Table of lattice parameter a and lattice parameter b for crystals of space group P2_1/m that contain oxygen

This table collects calculated lattice parameter a and lattice parameter b for 9 crystals of space group P2_1/m that contain oxygen. All values come from PBE calculations carried out in CP2K 2026.2.

<table>
<tr><th>crystal</th><th>a (Å)</th><th>b (Å)</th></tr>
<tr><td>RbHO</td><td>4.238</td><td>4.26</td></tr>
<tr><td>LaHO2</td><td>4.496</td><td>3.97</td></tr>
<tr><td>GeSnO4</td><td>3.937</td><td>3.92</td></tr>
<tr><td>TaVO5</td><td>3.969</td><td>3.73</td></tr>
<tr><td>HfGeO4</td><td>5.877</td><td>3.71</td></tr>
<tr><td>YHO2</td><td>4.326</td><td>3.67</td></tr>
<tr><td>ZrSiO4</td><td>5.432</td><td>3.64</td></tr>
<tr><td>ZrNbO4</td><td>6.274</td><td>3.59</td></tr>
<tr><td>HfSnO4</td><td>6.110</td><td>3.53</td></tr>
</table>

No crystal in the table exceeds the lattice parameter a of ZrNbO4, which is 6.274 Å, and none falls below that of GeSnO4, which is 3.937 Å. A larger lattice parameter b generally goes with a smaller lattice parameter a in this table, with some exceptions. Compared with GeSnO4, RbHO has the larger lattice parameter b (4.26 Å against 3.92 Å) and yet the larger lattice parameter a (4.238 Å against 3.937 Å). A further exception is found in LaHO2 and TaVO5. Although the lattice parameter b of LaHO2 is larger, at 3.97 Å compared with 3.73 Å, its lattice parameter a (4.496 Å) is larger than that of TaVO5 (3.969 Å). With a lattice parameter b of 3.73 Å, TaVO5 nearly matches HfGeO4 (3.71 Å). Its lattice parameter a of 3.969 Å, however, is clearly different from the 5.877 Å of HfGeO4.